The table lists the net spin moment per atom and density of states near the Fermi level of 7 crystals that contain iron, calculated with PBEsol in CP2K 2026.2. All calculations use crystal structures relaxed previously with PBE.

| crystal | net moment per atom (μB) | DOS within 0.2 eV of the Fermi level (states/eV per atom) |
|---|---|---|
| Fe7Co (P2/m) | 2.4 | 0.72 |
| MnFe2Pt3 (P4/mmm) | 1.8 | 0.66 |
| MnFeO2 (I4_1/amd) | 2.2 | 0.59 |
| MnFe4Co3Pt2 (Pm) | 2.1 | 0.58 |
| FePbO2 (P4/mmm) | 0.8 | 0.53 |
| Sr2FeOsO6 (P4/mmm) | 0.5 | 0.43 |
| CaFeO2 (P4/mmm) | 0.8 | 0.43 |

Of all entries, Fe7Co has the largest net spin moment per atom (2.4 μB) and Sr2FeOsO6 the smallest (0.5 μB). Crystals with a larger net spin moment per atom mostly have a higher density of states near the Fermi level as well. MnFeO2 departs from this pattern relative to MnFe2Pt3. Its net spin moment per atom is larger, 2.2 μB against 1.8 μB, while its density of states near the Fermi level is lower, 0.59 states/eV per atom against 0.66 states/eV per atom. The mean net spin moment per atom is 1.1 μB for the 4 crystals that contain oxygen and 2.1 μB for the others.